The following table gives calculated values of the substitution energy, change in volume per atom and distance to the site's neighbours for 14 point defects in crystals that contain magnesium. All calculations were carried out with PET-OMat-S in UPET 0.3.1.

```
crystal      crystal structure                                                                 defect  substitution energy (eV)  change in volume (%)  mean distance to neighbours (Å)
MgCd2Hg2Te5              I-4m2                                             Se-doped, cell of 30 atoms                    -0.040                -1.227                           2.7500
MgFeB4                  P6/mmm                                             Li-doped, cell of 24 atoms                     0.017                -0.979                           2.4792
MgCd5Te6                  P3m1                                             Zn-doped, cell of 36 atoms                     0.022                -1.155                           2.7095
YMgAg                    P-62m                                             Cu-doped, cell of 27 atoms                     0.237                -1.092                           2.9909
LaMg3                    Fm-3m                                             Ca-doped, cell of 32 atoms                     0.363                -0.138                           3.1925
MgAg3                   I4/mmm                                             Cd-doped, cell of 32 atoms                     0.464                 0.444                           2.9632
MgMn2Te3                 P-3m1                                             Bi-doped, cell of 36 atoms                     0.598                 3.486                           3.1968
MgTiNi2Sb2               I-42d                                             Cu-doped, cell of 24 atoms                     0.991                 0.756                           2.6431
Mg2SeS                    C2/m  Br-doped, −2.4% biaxial strain in the (11-20) plane, cell of 36 atoms                     1.256                 1.131                           2.8032
Mg2InSbN4               Pmn2_1                                             Bi-doped, cell of 32 atoms                     1.851                 1.339                           2.1475
MgTe                 NiAs type                                             Bi-doped, cell of 48 atoms                     2.088                 0.526                           2.9537
MgCdSeS                    R3m                                              P-doped, cell of 28 atoms                     2.118                 0.880                           2.5009
BaMgSe2                   R-3m                                              P-doped, cell of 28 atoms                     2.468                -0.027                           2.6933
MgZn3O4                   P3m1                                             Ag-doped, cell of 32 atoms                     6.069                 1.974                           2.2354
```

In most cases, a crystal with a higher substitution energy than another also had a larger change in volume per atom. This did not hold for P-doped BaMgSe2 and Bi-doped MgMn2Te3. The substitution energy of P-doped BaMgSe2 was higher (2.468 eV against 0.598 eV), while its change in volume per atom was smaller (-0.027 % against 3.486 %). Splitting the table into the 3 crystals that contain cadmium and the rest gave mean values of the change in volume per atom of -0.501 % and 0.675 %, respectively. Among the crystals of the table, Bi-doped MgMn2Te3 had the largest change in volume per atom, at 3.486 %, and Se-doped MgCd2Hg2Te5 the smallest, at -1.227 %.